# How crystals that contain hafnium compare in volume per atom, Debye temperature and elastic constant C44

For 12 crystals that contain hafnium, we calculated the volume per atom, Debye temperature and elastic constant C44. The calculations used MACE-MPA-0+D3(BJ) and were carried out in MACE.

| crystal | volume per atom (Å³) | elastic Debye temperature (K) | C44 (GPa) |
|---|---|---|---|
| Hf2SiSnO8 (I-4m2) | 12.108 | 413.62 | 37 |
| BaHfP2O8 (P-3m1) | 15.245 | 387.89 | 42 |
| Hf4Ti2SiGeO16 (P-4m2) | 11.768 | 460.83 | 44 |
| Sr3HfSnO7 (I4mm) | 14.537 | 473.52 | 67 |
| Sr3HfGeO7 (I4mm) | 13.611 | 502.83 | 74 |
| KLaHf2O6 (P4/mmm) | 13.800 | 481.77 | 78 |
| Hf2SiGeO8 (I-4) | 10.094 | 548.54 | 83 |
| BaSr2Hf3O9 (P4/mmm) | 14.192 | 493.58 | 86 |
| BaSrHf2O6 (Fm-3m) | 14.311 | 490.63 | 90 |
| Sr2HfGeO6 (Fm-3m) | 12.383 | 554.38 | 104 |
| BaSr2Hf3O9 (P-3m1) | 14.197 | 490.14 | 110 |
| HfSi5N8 (R-3m) | 9.116 | 977.32 | 204 |

Crystals with a higher elastic constant C44 tend to have a higher Debye temperature as well. BaSr2Hf3O9 (P-3m1) and Hf2SiGeO8 go against this tendency. BaSr2Hf3O9 (P-3m1) has the higher elastic constant C44, 110 GPa against 83 GPa. Yet its Debye temperature is lower, 490.14 K against 548.54 K. BaSrHf2O6 and Sr3HfGeO7 likewise do not fit. The elastic constant C44 of BaSrHf2O6 (90 GPa) is higher than that of Sr3HfGeO7 (74 GPa). The Debye temperature of BaSrHf2O6 (490.63 K) is nevertheless lower than that of Sr3HfGeO7 (502.83 K). A calculation does not prove that a crystal can be made. Some of the crystals here exist only on paper.